**Computed maximum atomic spin moment and volume per atom of crystals of space group R3m**

Each row is one of 10 crystals of space group R3m. The columns hold maximum atomic spin moment and volume per atom. The values come from PBE calculations run in VASP.

```
crystal      max. spin moment of an atom (μB)  volume per atom (Å³)
HfMn2Ru9                                  2.3                  14.0
CrMoCN                                    1.6                   9.7
Nb3V3ZnFe5                                1.8                  13.7
MgCo4O5                                   2.5                  11.6
Ti13Cr8Al9                                3.0                  15.6
Nb3Cr8Al                                  0.0                  13.7
MgNi3CuP10                                0.0                  17.3
FeNiPt2                                   2.9                  13.8
TlNiCu3As10                               0.0                  22.9
KGdTeSe                                   6.8                  33.4
```

The volume per atom ranges from 9.7 Å³ for CrMoCN to 33.4 Å³ for KGdTeSe. Knowing the volume per atom of a crystal here says little about its maximum atomic spin moment. Nb3Cr8Al and FeNiPt2 share almost the same volume per atom: 13.7 Å³ against 13.8 Å³. Their maximum atomic spin moment differs clearly: 0.0 μB against 2.9 μB.